This page gives calculated density and shear modulus for 12 crystals of four elements. The calculations were done in UPET at the PET-OMAD-S+D3(BJ) level. The mean atomic mass column is taken from the formula rather than from the calculations.

| crystal | structure | density (g/cm³) | mean atomic mass (u) | shear modulus (GPa) |
|---|---|---|---|---|
| Cs2Pb2BrCl5 | I4/mmm | 4.4 | 93.7 | 9.82 |
| Mg5Te2Se2S | Imm2 | 3.5 | 56.7 | 11.07 |
| BiSb3Te4Se2 | Pm | 7.3 | 124.3 | 20.61 |
| SbAsTe2Se | P2_1/m | 6.8 | 106.2 | 21.85 |
| ScBi2SbS6 | R3m | 5.7 | 77.7 | 25.20 |
| ZrHfPb2S6 | Pmc2_1 | 6.8 | 87.6 | 28.66 |
| AlGa3BiAs3 | Amm2 | 5.8 | 83.7 | 28.88 |
| Ca3Ag3Sb2As | P-62m | 6.5 | 84.7 | 38.17 |
| AlGaIn4N6 | Pc | 6.5 | 53.3 | 59.47 |
| ZrHfSi2Se2 | Imma | 7.8 | 80.6 | 85.01 |
| MgZn2Si3N6 | Cm | 4.3 | 26.9 | 88.95 |
| YSc2In2N5 | R3m | 6.6 | 47.8 | 111.61 |

The highest shear modulus in the table belongs to YSc2In2N5 (111.61 GPa), the lowest shear modulus to Cs2Pb2BrCl5 (9.82 GPa). There is a rough trend that the shear modulus is lower where the mean atomic mass is higher. ZrHfPb2S6 and Mg5Te2Se2S do not follow this. The mean atomic mass of ZrHfPb2S6 is higher (87.6 u versus 56.7 u), but its shear modulus of 28.66 GPa is higher than the 11.07 GPa of Mg5Te2Se2S.